The table below gives the distance to the site's neighbours, change in volume per atom and substitution energy for 12 point defects in crystals that contain germanium. All values were obtained from PET-OMat-S calculations carried out in UPET 0.3.1.

```
crystal      crystal structure                      defect  mean distance to neighbours (Å)  change in volume (%)  substitution energy (eV)
Ti3NbSi2Ge2                 Pm  Ga-doped, cell of 32 atoms                            2.857                 0.289                      0.24
ZnCu2GeSe4               I-42m  Sb-doped, cell of 32 atoms                            2.573                 1.284                      1.26
SiGe2Sn3                  P3m1  Sb-doped, cell of 24 atoms                            2.840                 3.203                      0.02
Si2Ge13Sn                 P3m1   P-doped, cell of 48 atoms                            2.498                -0.387                     -0.38
CdGeAs2                  I-42d  Si-doped, cell of 32 atoms                            2.492                -0.525                      0.87
Ge                    P6_3/mmc  Sn-doped, cell of 36 atoms                            2.635                 1.450                      0.22
Si2Ge2SnC                 P3m1  Bi-doped, cell of 24 atoms                            2.483                 2.162                      1.27
Zr3Ti3SiGe2              P-62m  As-doped, cell of 54 atoms                            2.810                -0.150                     -0.81
SiGe2Pb                    R3m  Sb-doped, cell of 28 atoms                            2.808                 2.198                      0.17
MgCu2GeTe4               I-42m  Pb-doped, cell of 40 atoms                            3.115                 3.558                      0.64
Si11Ge                    P3m1  Co-doped, cell of 36 atoms                            2.253                -0.741                      1.89
Si2Ge3Sn                Pmn2_1   B-doped, cell of 24 atoms                            2.156                -3.720                      0.81
```

Values of the distance to the site's neighbours span the interval between 2.156 Å, found for B-doped Si2Ge3Sn, and 3.115 Å, found for Pb-doped MgCu2GeTe4. In general, the distance to the site's neighbours increases with the change in volume per atom, so that a larger change in volume per atom mostly goes along with a larger distance to the site's neighbours. For Bi-doped Si2Ge2SnC and As-doped Zr3Ti3SiGe2 the trend is reversed: Bi-doped Si2Ge2SnC has the larger change in volume per atom of the two (2.162 % against -0.150 %), while its distance to the site's neighbours is smaller (2.483 Å against 2.810 Å). A similar inversion also appears for Sb-doped SiGe2Pb relative to Ga-doped Ti3NbSi2Ge2: its change in volume per atom is larger (2.198 % against 0.289 %), while its distance to the site's neighbours of 2.808 Å is smaller than the value of 2.857 Å obtained for Ga-doped Ti3NbSi2Ge2.